This table lists the minimum optical phonon frequency, volume per atom and minimum direct gap of 15 crystals that contain arsenic. All values were calculated with PBEsol in VASP.

| crystal | structure | min. optical phonon at Γ (cm⁻¹) | volume per atom (Å³) | minimum direct gap (eV) |
|---|---|---|---|---|
| CoAsS | P2_13 | 159 | 13.9 | 1.11 |
| In4AsP3 | Amm2 | 47 | 26.1 | 0.27 |
| Al4Sb3As | Amm2 | 46 | 27.7 | 0.43 |
| Al7Sb2As4P | R3m | 34 | 24.3 | 0.71 |
| B3AsP2 | Imm2 | 217 | 12.2 | 1.69 |
| B3Sb2As | Imm2 | 122 | 16.4 | 1.18 |
| K4Ag2BiAs | Amm2 | 51 | 31.9 | 1.16 |
| Al3AsP2 | Cc | 85 | 21.2 | 1.56 |
| Al3InAs3P | Cm | 77 | 23.4 | 1.42 |
| CsY2AsC | P4mm | 43 | 33.6 | 0.30 |
| Al3GaAs2P2 | P-4m2 | 81 | 21.6 | 1.39 |
| K3As | Fm-3m | 66 | 32.4 | 0.68 |
| Al4SbAsP2 | Pmm2 | 67 | 23.0 | 0.60 |
| In3AsP2 | P3m1 | 43 | 26.3 | 0.15 |
| Al2AgAsSe2 | I-4m2 | 39 | 23.8 | 0.78 |

Crystals with a larger minimum direct gap tend to have a higher minimum optical phonon frequency as well. Take Al7Sb2As4P and In4AsP3. The minimum direct gap of Al7Sb2As4P is larger, 0.71 eV against 0.27 eV. But its minimum optical phonon frequency is lower, 34 cm⁻¹ against 47 cm⁻¹. The same happens with Al3InAs3P and CoAsS. Al3InAs3P has a larger minimum direct gap than CoAsS (1.42 eV vs. 1.11 eV). But the minimum optical phonon frequency of Al3InAs3P is lower: 77 cm⁻¹ vs. 159 cm⁻¹. Some of these crystals exist only on paper. Calculations of this kind cannot show which of them can be made.